We calculated the density and lattice parameter a of 9 crystals of the CsCl type with r2SCAN, using VASP 6.6.1, and the results are collected in the table. The mean atomic mass comes straight from the formula and is not an outcome of the calculations.

```json
[
  {"crystal": "CuO", "mean atomic mass (u)": 39.77, "density (g/cm³)": 7.51, "a (Å)": 2.60},
  {"crystal": "CuF", "mean atomic mass (u)": 41.27, "density (g/cm³)": 6.68, "a (Å)": 2.74},
  {"crystal": "NiSi", "mean atomic mass (u)": 43.39, "density (g/cm³)": 6.57, "a (Å)": 2.80},
  {"crystal": "CaTi", "mean atomic mass (u)": 43.97, "density (g/cm³)": 2.75, "a (Å)": 3.76},
  {"crystal": "NiCl", "mean atomic mass (u)": 47.07, "density (g/cm³)": 5.50, "a (Å)": 3.05},
  {"crystal": "KBr", "mean atomic mass (u)": 59.50, "density (g/cm³)": 3.14, "a (Å)": 3.98},
  {"crystal": "SnO", "mean atomic mass (u)": 67.35, "density (g/cm³)": 7.48, "a (Å)": 3.10},
  {"crystal": "GaAs", "mean atomic mass (u)": 72.32, "density (g/cm³)": 6.52, "a (Å)": 3.33},
  {"crystal": "RbZn", "mean atomic mass (u)": 75.42, "density (g/cm³)": 3.03, "a (Å)": 4.36}
]
```

No crystal in the table exceeds RbZn in lattice parameter a, which reaches 4.36 Å there, and none falls below CuO, at 2.60 Å. As a rule, though not a strict one, the crystals with a larger lattice parameter a are those with a lower density. One exception is SnO compared with NiSi. Although the lattice parameter a of SnO is larger, at 3.10 Å against 2.80 Å, its density of 7.48 g/cm³ is higher than the 6.57 g/cm³ of NiSi. A close match in lattice parameter a does not guarantee one in density. NiCl and SnO, at 3.05 Å and 3.10 Å, have densities of 5.50 g/cm³ and 7.48 g/cm³.